# Calculated band gap and volume per atom of crystals that contain zinc

Using VASP 6.6.1 at the r2SCAN level, the band gap and volume per atom were computed for 10 crystals that contain zinc, and the table below reports them.

```
crystal       structure  band gap (eV)  volume per atom (Å³)
ZnCuO2            I-42d            0.0                  11.6
Zn4TeS3              Cm            1.4                  21.7
ZnAl4CdSe8           C2            2.7                  25.1
ZnTe             P6_422            1.0                  25.9
Zn5Te4Se             Cm            1.6                  27.3
MgZn2Te2Se           Cm            1.5                  28.0
ZnHg2PbTe2S2       P3m1            0.2                  30.7
ZnPb2Te3         I4/mmm            0.0                  31.7
Rb4ZnHgCl8           Pm            3.5                  32.2
MgZnCd3Te5          R3m            1.4                  33.6
```

Among all entries, MgZnCd3Te5 shows the largest volume per atom and ZnCuO2 the smallest volume per atom, with values of 33.6 Å³ and 11.6 Å³ respectively. No clear connection between the volume per atom and the band gap can be seen in these results. The comparison of ZnPb2Te3 with Rb4ZnHgCl8 shows that nearly equal volume per atom (31.7 Å³ against 32.2 Å³) can come with a clearly different band gap (0.0 eV against 3.5 eV).